Calculations with PBEsol in GPAW 26.7.0 gave the mean nearest-neighbour distance and density of the 12 crystals that contain indium in this table. Unlike the other columns, the mean atomic mass comes from the formula, not from the calculations.

| crystal | structure | mean nearest-neighbour distance (Å) | mean atomic mass (u) | density (g/cm³) |
|---|---|---|---|---|
| ScInSi2O7 | C2/c | 1.726 | 30 | 4.19 |
| Al2GaInN4 | P-42m | 1.950 | 37 | 5.11 |
| AlInFe6C2 | Fm-3m | 2.046 | 50 | 7.71 |
| YSc4InN6 | Amm2 | 2.138 | 39 | 4.64 |
| Y3InN4 | Pm-3m | 2.405 | 55 | 6.53 |
| GaIn2S3 | P-3m1 | 2.709 | 66 | 5.33 |
| Ga2In2Te3Se | Fmm2 | 2.738 | 104 | 6.29 |
| In2Pt3 | P6_3/mmc | 2.740 | 163 | 14.63 |
| Na2InCl3 | P-3m1 | 2.858 | 45 | 3.02 |
| InAg6Sn | P4/mmm | 2.930 | 110 | 10.20 |
| InTlTe2 | I4/mcm | 3.001 | 144 | 7.65 |
| LiMgIn2 | F-43m | 3.046 | 65 | 4.98 |

The density ranges from 3.02 g/cm³ for Na2InCl3 to 14.63 g/cm³ for In2Pt3. As a tendency, the mean atomic mass is higher where the density is higher. Compare AlInFe6C2 and GaIn2S3: AlInFe6C2 has the higher density (7.71 g/cm³, 5.33 g/cm³), but the lower mean atomic mass (50 u, 66 u). Density is mean atomic mass over volume per atom. The atoms of GaIn2S3 are heavier than those of AlInFe6C2, but its volume per atom, 20.5 Å³ against 10.8 Å³, is larger by more, so GaIn2S3 is the less dense. These results say nothing about whether each crystal can be made. Some exist only on paper.